### Films that contain platinum: density of states near the Fermi level and work function

This table collects calculated density of states near the Fermi level and work function for 12 films that contain platinum, obtained with PBEsol in SIESTA. All structures used here had first been relaxed with PBE.

| crystal | crystal structure | film | DOS within 0.2 eV of the Fermi level (states/eV per atom) | work function (eV) |
|---|---|---|---|---|
| VPt3(111) | Cu3Au type | 11.3 Å | 1.153 | 5.328 |
| PtMo(100) | – | 9 Å, Mo at the surface | 0.974 | 5.050 |
| NiPtGe(100) | I-4m2 | 9.7 Å | 0.552 | 4.823 |
| Co2Ni2PdPt(001) | – | 13 Å, Pd at the surface | 1.307 | 4.721 |
| PtSi(001) | Pnma | 6.0 Å | 0.534 | 4.692 |
| Ni2PtSi6(11-20) | P-3m1 | 7.9 Å | 0.259 | 4.674 |
| Al5NiPt2Ru2(110) | P4mm | 6.5 Å | 0.502 | 4.669 |
| PdPtSiGe(100) | Pmn2_1 | 5.4 Å | 0.436 | 4.618 |
| NiPtSiGe(010) | Pmc2_1 | 18.0 Å | 0.408 | 4.606 |
| TiPt2Mo(100) | – | 9 Å, Ti at the surface | 1.195 | 4.415 |
| NbPt2(010) | Immm | 6.0 Å | 1.174 | 4.265 |
| MgPtSb(110) | half-Heusler | 9.0 Å | 0.514 | 4.163 |

VPt3(111) has the largest work function in the table, 5.328 eV, and MgPtSb(110) has the smallest, 4.163 eV. Comparing the density of states near the Fermi level with the work function across the table reveals no clear pattern.